PBEsol calculations in GPAW 26.7.0 gave the minimum direct gap and ionisation energy listed here for 13 films that contain lithium. Each structure was first relaxed with PBE.

\begin{tabular}{lrrrr}
\hline
crystal & crystal structure & film & minimum direct gap (eV) & ionisation energy (eV) \\
\hline
LiNbO2(11-20) & P6\_3/mmc & 7.3 Å & 0.412 & 3.1 \\
LiMgP(10-10) & P-62m & 11.3 Å & 0.813 & 3.8 \\
LiBeAs(100) & – & 9 Å, Li at the surface & 1.386 & 4.3 \\
LiCdAs(110) & half-Heusler & 4.5 Å & 1.043 & 4.4 \\
LiO2(001) & Pnnm & 5.3 Å & 0.380 & 4.6 \\
NaLiC2(100) & Imm2 & 6.1 Å & 3.348 & 5.0 \\
NaLiSe(110) & – & 10 Å, Li at the surface & 2.336 & 5.3 \\
LiInO2(001) & I4\_1/amd & 9.5 Å & 1.466 & 5.3 \\
LiSi2N3(110) & Cmc2\_1 & 13.8 Å & 3.868 & 5.6 \\
LiNbS3(11-20) & R3c & 12.6 Å & 0.907 & 6.1 \\
LiAg3Cl4(100) & C2/m & 12.8 Å & 1.629 & 6.1 \\
Li2BrCl(110) & P4/mmm & 10.7 Å & 5.438 & 6.8 \\
LiCl(10-10) & – & 14 Å, Cl at the surface & 5.687 & 7.5 \\
\hline
\end{tabular}

LiCl(10-10) has the highest ionisation energy in the table, 7.5 eV, and LiNbO2(11-20) the lowest, 3.1 eV. Crystals with a higher ionisation energy mostly have a larger minimum direct gap as well. Compare LiNbS3(11-20) and NaLiC2(100): the ionisation energy is 6.1 eV against 5.0 eV, so higher for LiNbS3(11-20), but the minimum direct gap of LiNbS3(11-20), 0.907 eV, is smaller than the 3.348 eV of NaLiC2(100). The 3 crystals that contain chlorine average 6.8 eV in ionisation energy, the others 4.8 eV.